# Calculated band gaps of crystals of two elements

Calculations with BLYP in the unnamed plane-wave code provided the band gaps for the 13 crystals of two elements in the following table. No calculation is needed for the mean atomic mass, which is determined by the formula.

\begin{tabular}{lrr}
\hline
crystal & band gap (eV) & mean atomic mass (u) \\
\hline
HgTe (rock salt) & 0.00 & 164.1 \\
CdTe (zinc blende) & 0.28 & 120.0 \\
HgS (zinc blende) & 0.00 & 116.3 \\
SrTe (rock salt) & 2.04 & 107.6 \\
InAs (zinc blende) & 0.00 & 94.9 \\
Ag2O (Pn-3m) & 0.00 & 77.2 \\
Rb2S (antifluorite) & 2.10 & 67.7 \\
CoAl (CsCl type) & 0.00 & 43.0 \\
SrF2 (fluorite) & 7.02 & 41.9 \\
CaS (rock salt) & 2.54 & 36.1 \\
BP (zinc blende) & 1.58 & 20.9 \\
Li2S (antifluorite) & 3.65 & 15.3 \\
LiF (rock salt) & 8.90 & 13.0 \\
\hline
\end{tabular}

Where the mean atomic mass is higher, the band gap is in most cases smaller. This does not hold for SrTe and CoAl. The mean atomic mass of SrTe is higher (107.6 u against 43.0 u), while its band gap is larger (2.04 eV against 0.00 eV).